The table lists the defect formation energy and gap between filled and empty levels of 11 point defects in crystals that contain cadmium, as calculated with PBEsol in Quantum ESPRESSO 7.5.

| crystal | crystal structure | defect | defect formation energy (eV) | gap between filled and empty levels (eV) |
|---|---|---|---|---|
| Al2Cd3SnO8 | Cm | Al vacancy (site 2 of 2), cell of 27 atoms | 11.4 | 0.00 |
| Zn6Cd2SeS7 | P3m1 | Zn vacancy (site 3 of 6), cell of 47 atoms | 4.0 | 0.00 |
| Zn3CdSe2S2 | Cmm2 | S vacancy, cell of 31 atoms | 3.1 | 1.72 |
| Cd4PbS5 | C2/m | S vacancy (next to 6 Cd), cell of 29 atoms | 2.8 | 0.46 |
| MgZn2CdO4 | Cm | Zn interstitial, cell of 33 atoms | 2.5 | 0.69 |
| ZnCdSe2 | P3m1 | Se vacancy (next to 4 Cd), cell of 31 atoms | 2.4 | 1.04 |
| HgCdTe2 | R3m | Hg vacancy (site 2 of 2), cell of 31 atoms | 1.5 | 0.00 |
| CdTe | zinc blende | Te-on-Cd antisite, cell of 32 atoms | 1.5 | 0.54 |
| Cd2AsI | R3m | As-on-I antisite, cell of 28 atoms | 1.4 | 0.00 |
| Cd3HgSeS3 | P3m1 | Se interstitial, cell of 33 atoms | 1.4 | 0.14 |
| MgZn3CdSe5 | Imm2 | Cd-on-Zn antisite (site 2 of 3), cell of 30 atoms | 0.2 | 1.15 |

The gap between filled and empty levels and the defect formation energy do not appear to be related in any clear way here. For the 5 crystals that contain zinc, the gap between filled and empty levels averages 0.92 eV. The remaining crystals average 0.19 eV.

The energies listed are for neutral defects. Atoms are taken as exchanged with the pure elements.